Results on formation energy, shear modulus, bulk modulus and density for crystals that contain barium

Below are the formation energy, shear modulus, bulk modulus and density of 13 crystals that contain barium. All values come from PET-OMat-S calculations run in UPET.

| crystal | formation energy (eV/atom) | shear modulus (GPa) | bulk modulus (GPa) | density (g/cm³) |
|---|---|---|---|---|
| Ba2Ca5 (C2/m) | 0.031 | 6 | 13 | 2.4 |
| Cs2BaTiS4 (P-3m1) | −1.165 | 7 | 28 | 4.0 |
| BaSc2Zr (P-6m2) | 0.273 | 11 | 37 | 4.5 |
| Ba2CuWSe6 (I4/m) | −0.845 | 12 | 45 | 6.2 |
| BaMnBiP (I4/mmm) | −0.548 | 18 | 25 | 6.5 |
| BaZrPCl (R3m) | −1.329 | 20 | 43 | 4.7 |
| BaZrPI (R3m) | −1.081 | 21 | 41 | 5.4 |
| BaCaMg4Sb4 (P2/m) | −0.719 | 23 | 37 | 4.1 |
| BaSnS2 (R-3m) | −1.204 | 24 | 45 | 4.5 |
| Ba2Pd4As3P (P4mm) | −0.757 | 26 | 59 | 7.1 |
| BaTiGa4 (P6/mmm) | −0.288 | 26 | 53 | 5.8 |
| BaGa2B2 (I4/mmm) | 0.279 | 41 | 62 | 5.6 |
| BaZrNi10 (P6/mmm) | −0.045 | 57 | 139 | 8.2 |

For density, the range runs from 2.4 g/cm³ for Ba2Ca5 up to 8.2 g/cm³ for BaZrNi10. Crystals with a higher bulk modulus mostly have a higher density as well, though not in every case. For BaSnS2 and BaMnBiP, things go the other way: BaSnS2 leads in bulk modulus with 45 GPa against 25 GPa, but its density is lower, at 4.5 g/cm³ compared with 6.5 g/cm³.